Computed values of maximum zone-centre phonon frequency without LO shift, Poisson's ratio, Debye temperature and elastic constant C12 for crystals that contain manganese

My calculations with SevenNet-0 in SevenNet gave the maximum zone-centre phonon frequency without LO shift, Poisson's ratio, Debye temperature and elastic constant C12 of the 16 crystals that contain manganese shown in the table.

```
crystal     structure  max. phonon at Γ, no LO shift (cm⁻¹)  Poisson's ratio  elastic Debye temperature (K)  C12 (GPa)
MnCo3           P-6m2                                 307.0           0.3032                         486.89      240.5
MnFe2Ni          P3m1                                 403.3           0.2955                         545.84      225.0
Mn3Ni2Pt3        P4mm                                 331.7           0.4211                         235.65      189.5
Mn2Mo        P6_3/mmc                                 296.5           0.4093                         319.37      189.3
TaNbMn4         F-43m                                 280.1           0.4400                         221.96      180.3
TaMnAlCo        F-43m                                 273.4           0.3720                         331.21      173.1
MnCo9PtRu        P3m1                                 253.2           0.3817                         333.42      171.8
MnFe3Ni12      P4/mmm                                 291.9           0.3543                         384.60      151.7
MnFe4W         P6_3mc                                 398.5           0.3317                         379.15      140.5
Nb2Mn           P-3m1                                 204.1           0.4145                         243.55      124.8
Mn2CuO3        I4/mmm                                 312.8           0.3910                         367.26      115.7
MnFeCo3Ni3      P-4m2                                 275.7           0.3312                         350.88      113.3
NbMnFe4        P6_3mc                                 342.6           0.3298                         371.65      101.2
Ca2TiMnO6       Fm-3m                                 806.9           0.2674                         658.56       91.6
MnRuSn4          I422                                 168.8           0.4113                         155.51       59.7
MnCuTe2          R-3m                                 170.1           0.3261                         221.90       43.7
```

The Poisson's ratio ranges from 0.2674 for Ca2TiMnO6 to 0.4400 for TaNbMn4. As far as I can see, the Poisson's ratio tends to be lower where the Debye temperature is higher, with some exceptions.

An example that breaks the pattern is Mn2CuO3 compared with MnCuTe2. Its Debye temperature (367.26 K) is higher than that of MnCuTe2 (221.90 K), and still its Poisson's ratio (0.3910) is higher than the 0.3261 of MnCuTe2. The mean Poisson's ratio is 0.3285 among the 5 crystals that contain iron and 0.3761 among those that do not.